## Table of elastic constant C13, elastic constant C12, maximum zone-centre phonon frequency without LO shift and shear modulus for crystals that contain selenium

Calculations with MACE-MPA-0+D3(BJ) in MACE provide the elastic constant C13, elastic constant C12, maximum zone-centre phonon frequency without LO shift and shear modulus of 11 crystals that contain selenium, which are given in the table below.

```
crystal       structure  C13 (GPa)  C12 (GPa)  max. phonon at Γ, no LO shift (cm⁻¹)  shear modulus (GPa)
Sc2TeSe2            R3m       4.88         17                                   265                   26
ZrHf2Se5S          P3m1       6.49         17                                   303                   24
TiSnSe2S2          P3m1       6.52         37                                   328                   18
TiSn2Se3S3         P3m1       7.30         40                                   337                   21
TiSnSeS3           P3m1       7.41         35                                   354                   21
NbCu3Te3Se          R3m      15.40         21                                   287                   23
Hg4Te3Se            R3m      26.09         32                                   154                   12
Bi2Se3             R-3m      27.39         30                                   189                   16
Mg2Cd4Te3Se3       P3m1      28.82         36                                   292                   12
MgCdSeS             R3m      36.12         44                                   331                   14
CdHgSeS            P3m1      36.90         45                                   237                   11
```

A tendency can be seen in the table: a higher shear modulus mostly comes with a lower elastic constant C13. Not every pair follows this pattern. For NbCu3Te3Se the shear modulus is 23 GPa and for TiSnSe2S2 it is 18 GPa, so NbCu3Te3Se has the higher shear modulus, yet the elastic constant C13 of NbCu3Te3Se, 15.40 GPa, is higher than the 6.52 GPa of TiSnSe2S2. For the 3 crystals that contain cadmium, the shear modulus averages 12 GPa, against 20 GPa for the other crystals. Sc2TeSe2 shows the highest shear modulus in the table (26 GPa), while the lowest belongs to CdHgSeS (11 GPa).